**Computed formation energy and mean nearest-neighbour distance for crystals of three elements**

We calculated the formation energy and mean nearest-neighbour distance of 11 crystals of three elements with PBE in GPAW 26.7.0 and list the results below. The column of mean atomic mass is fixed by the composition and does not depend on the calculations.

```
crystal           mean atomic mass (u)  formation energy (eV/atom)  mean nearest-neighbour distance (Å)
NiAuSn2 (P-3m1)                 123.27                      −0.232                                 2.66
Ge2SnPb (R3m)                   117.79                       0.135                                 2.71
LiTlPd2 (I4/mmm)                106.04                      −0.397                                 2.82
CeIn2As2 (P-3m1)                103.92                      −0.384                                 2.86
Ba3WS6 (Fm-3m)                   78.82                      −1.243                                 2.70
HfNbSi4 (F222)                   63.96                      −0.526                                 2.60
Na3I2Cl (P-3m1)                  59.70                      −1.517                                 3.09
Al5GaAs6 (P31m)                  54.51                      −0.455                                 2.48
TaNbS8 (P422)                    53.03                      −0.561                                 2.28
Si8SnC3 (Cm)                     31.62                       0.219                                 2.06
ZrTi2O6 (C222)                   31.44                      −3.065                                 1.84
```

No crystal in the table exceeds Na3I2Cl in mean nearest-neighbour distance, at 3.09 Å, and none falls below ZrTi2O6, at 1.84 Å. Crystals with a larger mean nearest-neighbour distance tend to have a higher mean atomic mass as well. The trend does not hold for Na3I2Cl relative to NiAuSn2. The mean nearest-neighbour distance is larger for Na3I2Cl (3.09 Å) than for NiAuSn2 (2.66 Å), while the mean atomic mass is lower for Na3I2Cl (59.70 u) than for NiAuSn2 (123.27 u). The mean nearest-neighbour distance is 2.66 Å for NiAuSn2 and 2.70 Å for Ba3WS6, nearly equal, whereas the mean atomic mass is clearly different at 123.27 u and 78.82 u respectively.